# Overview of films with (110) faces that contain oxygen with calculated electron affinity, surface energy and minimum direct gap

Below are 9 films with (110) faces that contain oxygen, each with its electron affinity, surface energy and minimum direct gap as calculated with r2SCAN in VASP 6.6.1.

| crystal | crystal structure | film | electron affinity (eV) | surface energy (J/m²) | minimum direct gap (eV) |
|---|---|---|---|---|---|
| Sr2HfSiO6(110) | Fm-3m | 10.9 Å | 3.6 | 2.63 | 1.713 |
| IrO2(110) | I4_1/amd | 5.5 Å | 5.5 | 1.74 | 0.335 |
| MgO(110) | zinc blende | 16.3 Å | 2.2 | 1.54 | 3.811 |
| HfSnO4(110) | I4_1md | 7.2 Å | 5.1 | 1.53 | 2.921 |
| Ba2YNbO6(110) | Fm-3m | 12.0 Å | 2.5 | 1.40 | 2.950 |
| ZnO(110) | P4_2/mnm | 17.6 Å | 4.7 | 1.15 | 1.324 |
| AlPO4(110) | C222_1 | 10.2 Å | 2.5 | 1.13 | 6.049 |
| NbBiO4(110) | Cmc2_1 | 7.6 Å | 4.1 | 0.52 | 3.123 |
| WSnO4(110) | I4_1md | 4.8 Å | 2.8 | -0.13 | 3.743 |

Crystals with a larger electron affinity mostly have a smaller minimum direct gap. Counter to this tendency, the minimum direct gap of WSnO4(110) (3.743 eV) is larger than that of Ba2YNbO6(110) (2.950 eV), even though the electron affinity of WSnO4(110) is larger (2.8 eV vs 2.5 eV). Of all entries, AlPO4(110) reaches the largest minimum direct gap (6.049 eV), while IrO2(110) shows the smallest (0.335 eV).